Point defects in crystals that contain sulfur compared by density of states near the Fermi level and defect formation energy

For 11 point defects in crystals that contain sulfur, the table gives density of states near the Fermi level and defect formation energy. Everything in it was computed with rev-vdW-DF2 in Quantum ESPRESSO.

```
crystal      crystal structure                                              defect  DOS within 0.4 eV of the Fermi level (states/eV per atom)  defect formation energy (eV)
TaWS4                    P-6m2                         W vacancy, cell of 23 atoms                                                      0.649                         6.058
NbW3SeS7                  P3m1           W vacancy (site 1 of 3), cell of 35 atoms                                                      0.376                         5.213
NbMoSe2S2                P-6m2                 Se-on-Mo antisite, cell of 24 atoms                                                      0.570                         4.921
NbWSeS3                   P3m1                   S-on-W antisite, cell of 24 atoms                                                      0.498                         4.559
TaWSe3S                   P3m1                        Ta vacancy, cell of 23 atoms                                                      0.300                         4.367
TaMoSeS3                  P3m1                 Mo-on-Se antisite, cell of 24 atoms                                                      0.455                         4.032
TiMoSeS3                  P3m1  Mo-on-Se antisite (next to 3 Mo), cell of 36 atoms                                                      0.469                         3.606
TaMoS4                   P-6m2          S vacancy (next to 3 Ta), cell of 23 atoms                                                      0.246                         3.027
Pt3Te2Se2S2               P3m1   Pt-on-Te antisite (site 2 of 2), cell of 36 atoms                                                      0.303                         0.968
PtWTeS3                   P3m1                   Pt interstitial, cell of 25 atoms                                                      0.416                         0.356
ZrPtSe3S                  P3m1    S-on-Se antisite (site 2 of 3), cell of 24 atoms                                                      0.145                        −0.534
```

Going up in defect formation energy, the density of states near the Fermi level mostly goes up as well: a higher defect formation energy tends to come with a higher density of states near the Fermi level. One exception is the W vacancy in NbW3SeS7 compared with the Mo-on-Se antisite in TiMoSeS3: the defect formation energy of the W vacancy in NbW3SeS7 is higher (5.213 eV against 3.606 eV), but its density of states near the Fermi level is lower, at 0.376 states/eV per atom against 0.469 states/eV per atom.

The same thing happens with the Ta vacancy in TaWSe3S and the Pt interstitial in PtWTeS3. The defect formation energy of the Ta vacancy in TaWSe3S is higher than that of the Pt interstitial in PtWTeS3 (4.367 eV vs. 0.356 eV), yet its density of states near the Fermi level is lower (0.300 states/eV per atom vs. 0.416 states/eV per atom). The highest density of states near the Fermi level here belongs to the W vacancy in TaWS4, at 0.649 states/eV per atom. The lowest density of states near the Fermi level belongs to the S-on-Se antisite in ZrPtSe3S, at 0.145 states/eV per atom.

Defect energies are for neutral defects, with atoms exchanged with the pure elements.